Here are estimated Vickers hardness and lattice parameter a of 11 crystals of space group P3m1 that contain phosphorus. Every number comes from a MACE-MPA-0 calculation in MACE 0.3.16.

```
crystal      estimated Vickers hardness (GPa)  a (Å)
In8Sb3As3P2                              2.96  4.450
AlIn5As2P4                               4.09  4.211
GaIn2P3                                  4.68  4.123
AlGaInP3                                 5.75  4.003
Ga3AsP2                                  6.23  3.946
Al3AsP2                                  6.20  3.928
AlGa2P3                                  6.31  3.892
Ga2BP3                                   6.49  3.660
Ga2PN                                    5.46  3.533
Al2PN                                    8.21  3.479
B2PN                                    13.83  2.899
```

There is an inverse tendency between lattice parameter a and estimated Vickers hardness. Where the lattice parameter a is larger, the estimated Vickers hardness is mostly lower. Compare Ga3AsP2 with Ga2PN: lattice parameter a 3.946 Å against 3.533 Å, so Ga3AsP2 has the larger lattice parameter a. Its estimated Vickers hardness, 6.23 GPa, is still higher than the 5.46 GPa of Ga2PN. Mean lattice parameter a: 3.304 Å for the 3 crystals that contain nitrogen, 4.027 Å for the remaining ones.